### Table of maximum shift of a host atom, defect formation energy and outward shift of the neighbours for point defects in crystals that contain tantalum

Below are 7 point defects in crystals that contain tantalum. For each, the table gives maximum shift of a host atom, defect formation energy and outward shift of the neighbours as calculated with rev-vdW-DF2 in CP2K 2026.2.

| crystal | crystal structure | defect | max. shift of a host atom (Å) | defect formation energy (eV) | mean outward shift of neighbours (Å) |
|---|---|---|---|---|---|
| TaS2 | P6_3/mmc | S vacancy, cell of 23 atoms | 0.434 | 1.1 | 0.180 |
| TaWS4 | P-6m2 | W vacancy, cell of 23 atoms | 0.087 | 6.1 | 0.041 |
| TaWTe4 | P-6m2 | Ta vacancy, cell of 23 atoms | 0.114 | 2.0 | 0.029 |
| TaMoSe2S2 | P-6m2 | S vacancy, cell of 23 atoms | 0.415 | 3.3 | 0.173 |
| TaWSe2S2 | P-6m2 | S-on-W antisite, cell of 24 atoms | 0.098 | 4.8 | 0.077 |
| Ta2ReWS8 | Pmm2 | Ta vacancy (site 2 of 2), cell of 23 atoms | 0.096 | 7.2 | -0.036 |
| TaMoS4 | P-6m2 | Mo-on-S antisite (next to 3 Mo), cell of 24 atoms | 0.277 | 4.2 | -0.163 |

A higher defect formation energy mostly goes with a smaller maximum shift of a host atom in this table. Compare the S vacancy in TaMoSe2S2 with the Ta vacancy in TaWTe4. The S vacancy in TaMoSe2S2 has the higher defect formation energy (3.3 eV against 2.0 eV), but its maximum shift of a host atom is larger (0.415 Å against 0.114 Å). The energies listed assume neutral defects and the pure elements as the source and sink of atoms.